Table of outward shift of the neighbours, defect formation energy and maximum gap near the Fermi level for point defects in crystals that contain gallium

For 9 point defects in crystals that contain gallium, we calculated the outward shift of the neighbours, defect formation energy and maximum gap near the Fermi level with PBE, using VASP. The results are collected in the table.

| crystal | crystal structure | defect | mean outward shift of neighbours (Å) | defect formation energy (eV) | max. gap near the Fermi level (eV) |
|---|---|---|---|---|---|
| AlGa4InN6 | P3m1 | In-on-Ga antisite (site 3 of 4), cell of 36 atoms | 0.16 | 1.3 | 0.902 |
| GaInAs2 | R3m | As-on-Ga antisite, cell of 28 atoms | 0.11 | 1.6 | 0.323 |
| GaAlP2 | P-4m2 | Ga-on-P antisite, cell of 32 atoms | 0.11 | 3.2 | 0.506 |
| Al5GaP6 | Cm | Ga-on-Al antisite (site 1 of 5), cell of 36 atoms | 0.01 | 0.4 | 1.813 |
| Al4GaP5 | I-4 | Al vacancy, cell of 29 atoms | −0.02 | 5.1 | 1.237 |
| ScGaN2 | R-3m | Ga-on-Sc antisite, +1% biaxial strain in the (0001) plane, cell of 28 atoms | −0.05 | 3.8 | 1.746 |
| Al3Ga2InN6 | Cm | Al-on-Ga antisite (site 2 of 2), cell of 36 atoms | −0.06 | −1.9 | 2.079 |
| Al2GaN3 | P3m1 | N vacancy (site 3 of 6), cell of 47 atoms | −0.06 | 3.6 | 1.853 |
| ScAlGa2O6 | R3 | Al-on-Sc antisite, cell of 40 atoms | −0.13 | 1.3 | 3.575 |

The outward shift of the neighbours ranges from −0.13 Å for the Al-on-Sc antisite in ScAlGa2O6 to 0.16 Å for the In-on-Ga antisite in AlGa4InN6. In most cases, the crystals whose maximum gap near the Fermi level is larger are those whose outward shift of the neighbours is smaller. One exception is the In-on-Ga antisite in AlGa4InN6, whose maximum gap near the Fermi level of 0.902 eV is larger than the 0.323 eV of the As-on-Ga antisite in GaInAs2, whilst its outward shift of the neighbours, 0.16 Å, is larger than 0.11 Å. If you split the table into the 3 crystals that contain indium and the rest, the mean outward shift of the neighbours is 0.07 Å for the first group and −0.02 Å for the second. All defects here carry no charge. Their energies refer to atoms exchanged with the pure elements.